## Calculated distance to the site's neighbours and change in volume per atom for point defects in crystals that contain aluminium

What follows is a table of 7 point defects in crystals that contain aluminium. The distance to the site's neighbours and change in volume per atom in it were calculated at the MACE-MPA-0 level with MACE 0.3.16.

```json
[
  {"crystal": "Ti6AlInC2", "crystal structure": "P4/mmm", "defect": "Si-doped, cell of 40 atoms", "mean distance to neighbours (Å)": 2.873, "change in volume (%)": -0.66},
  {"crystal": "Al3GaO6", "crystal structure": "R3", "defect": "16.7% Si", "mean distance to neighbours (Å)": 1.841, "change in volume (%)": -0.56},
  {"crystal": "CaAl2", "crystal structure": "cubic Laves", "defect": "Ge-doped, cell of 24 atoms", "mean distance to neighbours (Å)": 2.858, "change in volume (%)": -0.40},
  {"crystal": "HfAl3", "crystal structure": "I4/mmm", "defect": "12.5% Zr", "mean distance to neighbours (Å)": 2.893, "change in volume (%)": 0.16},
  {"crystal": "Al2GaIn2P5", "crystal structure": "R3m", "defect": "S-doped, cell of 30 atoms", "mean distance to neighbours (Å)": 2.522, "change in volume (%)": 0.20},
  {"crystal": "AlP", "crystal structure": "zinc blende", "defect": "Se-doped, cell of 54 atoms", "mean distance to neighbours (Å)": 2.547, "change in volume (%)": 0.58},
  {"crystal": "Al5GaP6", "crystal structure": "Cm", "defect": "Sn-doped, cell of 36 atoms", "mean distance to neighbours (Å)": 2.611, "change in volume (%)": 2.13}
]
```

If you compare the change in volume per atom column with the distance to the site's neighbours column, there is no clear pattern between them in this set.